For 10 films that contain silver, the table gives the work function and mean nearest-neighbour distance as calculated with PBEsol. The calculations were run in GPAW 26.7.0.

\begin{tabular}{lrrrr}
\hline
crystal & crystal structure & film & work function (eV) & mean nearest-neighbour distance (Å) \\
\hline
AgSn2(110) & I4/mmm & 6.8 Å & 4.37 & 2.894 \\
AlAg(10-10) & R-3m & 5.1 Å & 4.40 & 2.608 \\
In2Ag2Sb(0001) & – & 12 Å, Sb at the surface & 4.34 & 2.821 \\
Li2CdAg(100) & F-43m & 4.6 Å & 3.55 & 2.780 \\
Li3Ag(110) & Fm-3m & 9.1 Å & 3.28 & 2.745 \\
BaAg2As2(100) & I4/mmm & 6.7 Å & 3.63 & 2.731 \\
InAg(100) & – & 7 Å, In at the surface & 4.28 & 2.894 \\
Li3Ag2(110) & P4/mmm & 6.7 Å & 3.55 & 2.661 \\
NaLiAgSn2(001) & – & 10 Å, Na at the surface & 3.25 & 2.792 \\
Al5Ag(100) & C2/m & 21.0 Å & 4.10 & 2.817 \\
\hline
\end{tabular}

The smallest work function belongs to NaLiAgSn2(001), at 3.25 eV. The largest belongs to AlAg(10-10), at 4.40 eV. I don't see a clear connection between the work function and the mean nearest-neighbour distance in these results. On average, the work function is 3.41 eV for the 4 crystals that contain lithium and 4.19 eV for the remaining ones.